## Computed work function and density of states near the Fermi level of sheets that contain tellurium

We report the work function and density of states near the Fermi level of 13 sheets that contain tellurium. All values were computed with r2SCAN+rVV10 in VASP. All structures had been relaxed with PBE+D3(BJ) before these calculations.

| crystal | form | work function (eV) | DOS within 0.2 eV of the Fermi level (states/eV per atom) |
|---|---|---|---|
| In2Te3 | 3 layers | 5.424 | 0.244 |
| GaSbTeSe2 | single layer | 5.422 | 0.280 |
| ZrSnTe4 | 2 layers | 5.388 | 0.275 |
| NbWTe4 | single layer | 5.067 | 0.575 |
| HfTiTe2Se2 | 2 layers | 5.064 | 0.231 |
| TiTe2 | 4 layers | 4.959 | 0.411 |
| HfTeS2 | 2 layers | 4.759 | 0.105 |
| TiTaTe2S2 | single layer | 4.753 | 0.559 |
| MoTeSe | 2 layers | 4.732 | 0.251 |
| Hf4Te4SeS3 | single layer | 4.726 | 0.130 |
| MoTe2 | single layer | 4.583 | 0.228 |
| TaTe2 | 2 layers | 4.561 | 0.575 |
| WTe2 | 2 layers | 4.548 | 0.156 |

- The work function spans from 4.548 eV for WTe2 to 5.424 eV for In2Te3.
- No systematic dependence of the density of states near the Fermi level on the work function appears in these data.
- TaTe2 and WTe2 have nearly the same work function, at 4.561 eV and 4.548 eV. Their densities of states near the Fermi level differ clearly, at 0.575 states/eV per atom and 0.156 states/eV per atom.